The following table presents the lattice parameter c, formation energy, density and volume per atom of 8 crystals of space group I-42m that contain tellurium, as calculated with r2SCAN+SOC using the unnamed plane-wave code.

| crystal | c (Å) | formation energy (eV/atom) | density (g/cm³) | volume per atom (Å³) |
|---|---|---|---|---|
| Mg2GaAgTe4 | 12.472 | −0.68 | 4.74 | 32.28 |
| CdAg2SiTe4 | 12.700 | −0.21 | 5.69 | 31.59 |
| Li2HgPbTe4 | 12.847 | −0.52 | 5.74 | 33.70 |
| CdAg2SnTe4 | 13.041 | −0.26 | 5.84 | 34.01 |
| CdAg2GeTe4 | 12.771 | −0.20 | 5.85 | 32.31 |
| Cu2HgPbTe4 | 12.576 | −0.16 | 6.99 | 31.05 |
| Th4AsP3Te4 | 17.508 | −1.34 | 8.27 | 26.89 |
| Th4As3PTe4 | 17.632 | −1.35 | 8.56 | 27.39 |

The lattice parameter c ranges from 12.472 Å for Mg2GaAgTe4 to 17.632 Å for Th4As3PTe4. A higher density is, for the most part, accompanied by a larger lattice parameter c. Cu2HgPbTe4 and Li2HgPbTe4 do not follow the tendency. The density is 6.99 g/cm³ for Cu2HgPbTe4 and 5.74 g/cm³ for Li2HgPbTe4, so higher for Cu2HgPbTe4, while the lattice parameter c of Cu2HgPbTe4 (12.576 Å) is smaller than that of Li2HgPbTe4 (12.847 Å). Taken as a group, the 4 crystals that contain silver reach a mean lattice parameter c of 12.746 Å. The mean for the rest of the table is 15.141 Å. The series CdAg2SiTe4 12.700 Å, CdAg2GeTe4 12.771 Å, CdAg2SnTe4 13.041 Å, in which one element is exchanged for heavier members of its group, shows a lattice parameter c that increases at each step. Computations of this nature leave open whether every one of these crystals can be produced, and a number of them remain theoretical.